Crystals of space group I4/mmm that contain copper: mean nearest-neighbour distance, density of states near the Fermi level and Fermi velocity

What follows is a table of 7 crystals of space group I4/mmm that contain copper together with their mean nearest-neighbour distance, density of states near the Fermi level and Fermi velocity. The values are not measured but calculated, using LDA as implemented in SIESTA. The mean atomic mass is listed alongside the calculated values, although it follows simply from the composition given by the formula.

| crystal | mean nearest-neighbour distance (Å) | DOS within 0.2 eV of the Fermi level (states/eV per atom) | mean atomic mass (u) | mean Fermi velocity (×10⁵ m/s) |
|---|---|---|---|---|
| NiCu2 | 2.44 | 0.6 | 62 | 4.6 |
| Cu2Pd | 2.46 | 0.3 | 78 | 8.9 |
| Cu2Pt | 2.48 | 0.4 | 107 | 8.2 |
| AlCu2 | 2.48 | 0.2 | 51 | 10.5 |
| Cu2Ir | 2.51 | 0.9 | 106 | 3.9 |
| ScCu2 | 2.60 | 0.4 | 57 | 5.1 |
| Al3Cu | 2.73 | 0.3 | 36 | 12.9 |

The Fermi velocity broadly moves against the density of states near the Fermi level, so that crystals whose density of states near the Fermi level is higher tend to have a Fermi velocity that is lower. The tendency does not hold everywhere. Compared with AlCu2, Al3Cu has the higher density of states near the Fermi level (0.3 states/eV per atom against 0.2 states/eV per atom) but a Fermi velocity that is higher, 12.9 ×10⁵ m/s against 10.5 ×10⁵ m/s. Of the crystals listed, Cu2Ir has the highest density of states near the Fermi level, 0.9 states/eV per atom, and AlCu2 the lowest, at 0.2 states/eV per atom.